# Data for point defects in crystals that contain indium: gap between filled and empty levels, defect formation energy, outward shift of the neighbours and maximum shift of a host atom

The table below lists the gap between filled and empty levels, defect formation energy, outward shift of the neighbours and maximum shift of a host atom of 6 point defects in crystals that contain indium, as calculated with r2SCAN in VASP 6.6.1.

\begin{tabular}{lrrrrrr}
\hline
crystal & crystal structure & defect & gap between filled and empty levels (eV) & defect formation energy (eV) & mean outward shift of neighbours (Å) & max. shift of a host atom (Å) \\
\hline
In6Sb5As & P3m1 & Sb-on-In antisite (site 6 of 6), cell of 36 atoms & 0.0 & 1.7 & 0.1 & 0.18 \\
AlIn4As4P & Cm & Al-on-In antisite (site 4 of 4), cell of 30 atoms & 0.7 & -0.5 & -0.1 & 0.15 \\
ScInN2 & C2/m & Sc vacancy (site 1 of 2), cell of 23 atoms & 0.0 & 9.6 & 0.1 & 0.16 \\
AlGaIn2P4 & R3m & Al-on-In antisite (site 2 of 2), cell of 32 atoms & 1.3 & -0.8 & -0.1 & 0.15 \\
Al2In4SbAs5 & Cm & Sb-on-As antisite (site 4 of 5), cell of 36 atoms & 0.6 & 0.6 & 0.1 & 0.16 \\
Ga3In2Sb2P3 & R3m & Sb-on-Ga antisite (next to 4 P), cell of 30 atoms & 0.0 & 1.7 & 0.2 & 0.32 \\
\hline
\end{tabular}

Crystals with a larger gap between filled and empty levels mostly have a lower defect formation energy. The mean gap between filled and empty levels is 0.9 eV among the 3 crystals that contain aluminium and 0.0 eV among those that do not.

The defects are neutral, and their energies refer to atoms exchanged with the pure elements.